**Crystals of two elements: calculated maximum atomic spin moment and density of states near the Fermi level**

The table below lists the maximum atomic spin moment and density of states near the Fermi level of 12 crystals of two elements, calculated with PW91 in VASP. Prior to the calculations, each structure was relaxed with PBEsol.

```
crystal             max. spin moment of an atom (μB)  DOS within 0.2 eV of the Fermi level (states/eV per atom)
FeCo (WC type)                                  0.00                                                      1.765
CrNi3 (P-6m2)                                   0.18                                                      1.544
Ni2Pd (C2/c)                                    0.70                                                      1.624
NiPd (R-3m)                                     0.79                                                      1.587
CrNi3 (I4/mmm)                                  1.16                                                      0.969
CrNi3 (Fm-3m)                                   1.17                                                      1.171
Co5Ir3 (Cmm2)                                   1.24                                                      1.453
CoCu3 (Cmmm)                                    1.27                                                      0.662
VSe (NiAs type)                                 1.75                                                      1.030
VSe (rock salt)                                 2.39                                                      1.530
Fe3Pt (Cu3Au type)                              2.50                                                      1.238
VSe (wurtzite)                                  2.54                                                      0.755
```

By and large, maximum atomic spin moment decreases as density of states near the Fermi level increases across these crystals. Compare VSe (rock salt) with CrNi3 (I4/mmm). The density of states near the Fermi level of VSe (rock salt) is higher (1.530 states/eV per atom against 0.969 states/eV per atom), yet its maximum atomic spin moment (2.39 μB) is larger than that of CrNi3 (I4/mmm) (1.16 μB).